Calculated maximum shift of a host atom and outward shift of the neighbours for point defects in crystals that contain selenium

In this exercise we look at 7 point defects in crystals that contain selenium. Their maximum shift of a host atom and outward shift of the neighbours were calculated with rev-vdW-DF2, using VASP 6.6.1, and are listed in the table.

<table>
<tr><th>crystal</th><th>crystal structure</th><th>defect</th><th>max. shift of a host atom (Å)</th><th>mean outward shift of neighbours (Å)</th></tr>
<tr><td>Ti2Mo2Se7S</td><td>P3m1</td><td>Ti vacancy (site 2 of 2), cell of 35 atoms</td><td>1.2</td><td>0.446</td></tr>
<tr><td>WMoTe2Se2</td><td>P3m1</td><td>Te-on-W antisite, cell of 24 atoms</td><td>0.6</td><td>0.249</td></tr>
<tr><td>TiSnSe2S2</td><td>P3m1</td><td>Sn-on-Se antisite (next to 3 Sn), cell of 24 atoms</td><td>0.4</td><td>0.062</td></tr>
<tr><td>WTeSe</td><td>Pm</td><td>W vacancy (next to 5 Se and 1 Te), cell of 23 atoms</td><td>0.6</td><td>0.025</td></tr>
<tr><td>Pt4TeSe3S4</td><td>Cm</td><td>Pt-on-S antisite (site 2 of 4), cell of 24 atoms</td><td>0.1</td><td>−0.007</td></tr>
<tr><td>WSe2</td><td>P6_3/mmc</td><td>W vacancy, cell of 23 atoms</td><td>0.1</td><td>−0.027</td></tr>
<tr><td>GaIn3Se4</td><td>P3m1</td><td>Ga-on-Se antisite (site 2 of 4), cell of 32 atoms</td><td>0.1</td><td>−0.146</td></tr>
</table>

On the whole, the maximum shift of a host atom is larger where the outward shift of the neighbours is larger. Compare the Sn-on-Se antisite in TiSnSe2S2 with the W vacancy in WTeSe. The outward shift of the neighbours of the Sn-on-Se antisite in TiSnSe2S2 is larger (0.062 Å against 0.025 Å), while its maximum shift of a host atom is smaller (0.4 Å against 0.6 Å).